# Computed maximum shift of a host atom and defect formation energy in point defects in crystals that contain gallium

Here we consider 6 point defects in crystals that contain gallium and report their maximum shift of a host atom and defect formation energy, which were calculated at the SevenNet-0 level with SevenNet.

```
crystal	crystal structure	defect	max. shift of a host atom (Å)	defect formation energy (eV)
Al5Ga3Au4	P-43m	Ga vacancy, cell of 23 atoms	0.060	0.7
ZnGaTlO4	R3m	O vacancy (next to 1 Zn), cell of 27 atoms	0.648	2.4
GaAlP2	R3m	Ga-on-P antisite (next to 1 Al and 3 Ga), cell of 28 atoms	0.133	1.6
Al2Ga2As3P	Pm	Al-on-As antisite (site 1 of 3), cell of 32 atoms	0.141	1.7
Ga2CdTe4	I-4	Ga vacancy (site 2 of 2), cell of 34 atoms	0.915	1.6
AlGaIn4N6	P3m1	Ga interstitial, cell of 37 atoms	1.230	2.7
```

At one end of the range stands the Ga interstitial in AlGaIn4N6, with a maximum shift of a host atom of 1.230 Å, and at the other the Ga vacancy in Al5Ga3Au4, with 0.060 Å. Crystals with a higher defect formation energy tend to have a larger maximum shift of a host atom as well. Not every pair follows this pattern. Although the Al-on-As antisite in Al2Ga2As3P has a higher defect formation energy than the Ga vacancy in Ga2CdTe4, 1.7 eV versus 1.6 eV, its maximum shift of a host atom of 0.141 Å is smaller than that of the Ga vacancy in Ga2CdTe4, which is 0.915 Å.